# Project table of point defects in crystals that contain germanium with maximum shift of a host atom and outward shift of the neighbours

The table below lists the maximum shift of a host atom and outward shift of the neighbours of 8 point defects in crystals that contain germanium, all calculated with PET-MAD-S 1.6 in UPET.

```
crystal      crystal structure                                              defect  max. shift of a host atom (Å)  mean outward shift of neighbours (Å)
Ge2SnPb2C                 P3m1         Ge vacancy (next to 4 Pb), cell of 23 atoms                            0.4                                −0.359
Ge3SnTe2Se2                 Pm   Sn-on-Te antisite (6-fold site), cell of 32 atoms                            0.3                                −0.089
SiGeSnN4                    Pm   Si-on-Ge antisite (site 2 of 2), cell of 28 atoms                            0.1                                −0.084
Ge2Se3S                     C2          Se vacancy (site 2 of 2), cell of 47 atoms                            0.6                                −0.356
W4Si7Ge                   Amm2  Ge-on-W antisite (next to 10 Si), cell of 24 atoms                            0.1                                 0.056
Si2Ge                       Pm          Ge vacancy (site 2 of 4), cell of 23 atoms                            0.2                                −0.117
Si7Ge                       R3   Ge-on-Si antisite (site 1 of 3), cell of 32 atoms                            0.1                                 0.045
SiGe11                      Cm        Ge vacancy (site 11 of 11), cell of 23 atoms                            0.3                                −0.289
```

- Crystals with a larger maximum shift of a host atom tend to have a smaller outward shift of the neighbours, though this is a tendency and not a strict rule.
- An exception to watch for is the Sn-on-Te antisite in Ge3SnTe2Se2. Its maximum shift of a host atom of 0.3 Å is above the 0.2 Å of the Ge vacancy in Si2Ge, and still its outward shift of the neighbours (−0.089 Å) is larger than that of the Ge vacancy in Si2Ge (−0.117 Å).
- Averaged over the 5 crystals that contain silicon, the outward shift of the neighbours is −0.078 Å, compared with −0.268 Å for the remaining ones.
- Of all the entries, the Ge-on-W antisite in W4Si7Ge has the largest outward shift of the neighbours, at 0.056 Å, and the Ge vacancy in Ge2SnPb2C has the smallest, at −0.359 Å.